**Results for crystals of 5 elements: mean nearest-neighbour distance and formation energy**

Values of mean nearest-neighbour distance and formation energy for 6 crystals of 5 elements are given below. They were calculated with SevenNet 0.13.0 at the SevenNet-0+D3(BJ) level.

| crystal | mean nearest-neighbour distance (Å) | formation energy (eV/atom) |
|---|---|---|
| Mg2ZnCd2HgO6 (Cm) | 2.04 | −1.520 |
| BaMgAg2P2O8 (P-3m1) | 1.81 | −2.202 |
| BaSrTiSnO6 (Pmmm) | 2.16 | −2.800 |
| BaSrCa2Ti4O12 (I4/mmm) | 2.10 | −3.226 |
| BaSrZrTiO6 (P4_2/m) | 2.16 | −3.288 |
| BaSrZrHfO6 (P4/nmm) | 2.24 | −3.418 |

Where the formation energy is higher, the mean nearest-neighbour distance is mostly smaller. Mg2ZnCd2HgO6 and BaMgAg2P2O8 go against this tendency. Mg2ZnCd2HgO6 has the higher formation energy of the two (−1.520 eV/atom against −2.202 eV/atom). Yet its mean nearest-neighbour distance is larger: 2.04 Å against 1.81 Å.